### Poisson's ratio, shear modulus and volume per atom across crystals of space group Cm

Each row holds one of 14 crystals of space group Cm, with its Poisson's ratio, shear modulus and volume per atom as calculated by EAM in LAMMPS 22 Jul 2025.

```
crystal	Poisson's ratio	shear modulus (GPa)	volume per atom (Å³)
Al5CoPt	0.32	44.11	15.1
FePd5	0.37	52.44	14.3
Ni5Cu	0.29	72.40	11.2
Fe3CoNi3	0.34	51.93	11.2
CoCu5Pt	0.33	55.06	11.7
CoNiPd2	0.36	51.71	13.1
Co2Ni3Cu	0.31	69.95	11.2
Ti2Al3Cu	0.31	32.84	16.3
NiCu3Pt2	0.37	50.27	12.1
CoNiCu	0.30	66.29	11.3
Co4NiCu5	0.30	61.40	11.5
Cu3AgPt	0.36	35.38	13.3
Cu4AgPt	0.37	28.42	13.0
Al2CoPd6	0.36	46.97	14.7
```

A higher shear modulus generally goes with a smaller volume per atom in this table. Al2CoPd6 breaks the pattern relative to Cu4AgPt. Its shear modulus is higher (46.97 GPa against 28.42 GPa), while its volume per atom is larger (14.7 Å³ against 13.0 Å³). FePd5 and NiCu3Pt2 give another counterexample. Compared with NiCu3Pt2, FePd5 shows a higher shear modulus (52.44 GPa versus 50.27 GPa) together with a larger volume per atom (14.3 Å³ versus 12.1 Å³). Averaged over the 3 crystals that contain aluminium, the volume per atom comes to 15.4 Å³. The other crystals give a mean of 12.2 Å³. FePd5 and Fe3CoNi3 match closely in shear modulus (52.44 GPa against 51.93 GPa) and still differ clearly in volume per atom (14.3 Å³ against 11.2 Å³).